Distance to the site's neighbours, substitution energy and change in volume per atom of aluminium-doped crystals, calculated

The table gives distance to the site's neighbours, substitution energy and change in volume per atom of 7 aluminium-doped crystals. These are calculated values, obtained with PET-OMAD-S in UPET.

```
crystal   crystal structure                      defect  mean distance to neighbours (Å)  substitution energy (eV)  change in volume (%)
Si3Ge3C2               P3m1  Al-doped, cell of 32 atoms                            2.103                    -1.133                  0.45
SiGeSn                 P3m1  Al-doped, cell of 24 atoms                            2.446                    -0.088                 -1.82
Ga2Mo2C            P6_3/mmc  Al-doped, cell of 40 atoms                            2.871                     0.039                  0.03
Cd6SnSb              P4/mmm  Al-doped, cell of 32 atoms                            3.021                     0.282                 -1.21
TiSi2                  Cmcm  Al-doped, cell of 30 atoms                            2.750                     0.327                  0.54
Si11Pb                 P3m1  Al-doped, cell of 48 atoms                            2.417                     0.511                  0.59
SiGeO4                 Cmmm  Al-doped, cell of 24 atoms                            1.882                     1.123                  2.00
```

Sorting by substitution energy roughly sorts by change in volume per atom too. A higher substitution energy mostly means a larger change in volume per atom. The trend fails for Al-doped Cd6SnSb and Al-doped Si3Ge3C2. Of the two, Al-doped Cd6SnSb has the higher substitution energy, at 0.282 eV against -1.133 eV. Yet its change in volume per atom of -1.21 % is smaller than the 0.45 % of Al-doped Si3Ge3C2. The substitution energy ranges from -1.133 eV for Al-doped Si3Ge3C2 to 1.123 eV for Al-doped SiGeO4. Each defect is neutral. Its energy counts atoms as exchanged with the pure elements.